Here you will find calculated values of the minimum direct gaps for 16 crystals that contain tellurium. The calculations were done with PBE+D3(BJ) in GPAW 26.7.0. The calculations use structures that had first been relaxed with PBEsol. The mean atomic mass in the table is not a result of the calculations. It follows directly from the chemical formula.

```
crystal	structure	minimum direct gap (eV)	mean atomic mass (u)
HgTe	P3_121	0.560	164.1
CdHgSnTe4	I-4	0.184	134.6
In2Te5	I4/m	0.886	123.9
CdTe	wurtzite	0.793	120.0
Zn2InAgTe4	I-42m	0.645	108.0
MgCdTe2	P3m1	1.393	98.0
LiSbTe2	P-3m1	0.788	96.0
Mg2Zn3CdTe6	P3m1	1.134	93.6
MgZn3Te4	I-42m	1.526	91.4
MgZn2Te3	P3m1	1.411	89.6
MgZnTe2	P3m1	1.364	86.2
MgTe	wurtzite	2.521	76.0
MgCdTeS	P3m1	0.690	74.1
Ga2TeS2	I4_1md	2.200	66.2
TeO2	P4_32_12	2.987	53.2
TeO2	P4_12_12	2.987	53.2
```

For the 5 crystals in the table that contain cadmium, the minimum direct gap averages 0.839 eV, while the remaining crystals average 1.625 eV. Looking at the mean atomic mass and the minimum direct gap side by side, one tends to fall as the other rises. Not every pair follows the trend. MgCdTe2, whose mean atomic mass is higher than that of MgCdTeS (98.0 u versus 74.1 u), has a minimum direct gap of 1.393 eV, which is larger than the 0.690 eV found for MgCdTeS. Not every crystal here is known to be makeable. Calculations like these cannot settle that, and some of the crystals exist only on paper.